# Data for crystals of space group Pmc2_1: density of states near the Fermi level, volume per atom and formation energy

The table lists the density of states near the Fermi level, volume per atom and formation energy of 10 crystals of space group Pmc2_1, calculated with PBEsol in VASP 6.6.1.

```
crystal   DOS within 0.2 eV of the Fermi level (states/eV per atom)  volume per atom (Å³)  formation energy (eV/atom)
AlGaSbN                                                       0.227                  18.2                      −0.271
PdPtSiSn                                                      0.244                  17.2                      −0.554
HfTiSi2                                                       0.274                  15.7                      −0.850
NbAl2Pt                                                       0.544                  15.6                      −0.503
PdPt2Si                                                       0.438                  14.9                      −0.412
Ru2SiGe                                                       0.709                  13.9                      −0.410
NiRuGe2                                                       0.298                  13.8                      −0.336
NiIrSiGe                                                      0.341                  13.7                      −0.472
ZrHfB2                                                        0.554                  13.0                      −0.760
ScHfB2                                                        0.661                  12.8                      −0.640
```

The volume per atom is largest for AlGaSbN and smallest for ScHfB2, at 18.2 Å³ and 12.8 Å³ respectively. A higher density of states near the Fermi level mostly goes with a smaller volume per atom in these crystals. A deviation: NbAl2Pt has density of states near the Fermi level 0.544 states/eV per atom and volume per atom 15.6 Å³, while NiRuGe2 has density of states near the Fermi level 0.298 states/eV per atom and volume per atom 13.8 Å³. Although the density of states near the Fermi level of NbAl2Pt is higher, its volume per atom is larger. For the 3 members that contain germanium, the mean volume per atom is 13.8 Å³. For all other members it is 15.3 Å³.